The table lists the band gap and mean nearest-neighbour distance of 9 single layers, calculated with r2SCAN+D3(BJ)-ATM in the unnamed plane-wave code.

| crystal | band gap (eV) | mean nearest-neighbour distance (Å) |
|---|---|---|
| Be2PI | 1.958 | 2.18 |
| ZrTiS6 | 0.885 | 2.29 |
| ZnIn2S4 | 0.000 | 2.41 |
| W2SeS3 | 1.885 | 2.42 |
| MoPBr | 0.373 | 2.51 |
| WMoSe4 | 1.592 | 2.53 |
| TiSnTeSeS2 | 0.000 | 2.54 |
| Ti2Sn2Te3SeS4 | 0.000 | 2.56 |
| GaInTeS | 2.087 | 2.59 |

A mean band gap of 0.295 eV is found for the 3 crystals that contain titanium, while the other crystals average 1.316 eV. We find no clear link between the band gap and the mean nearest-neighbour distance in this set.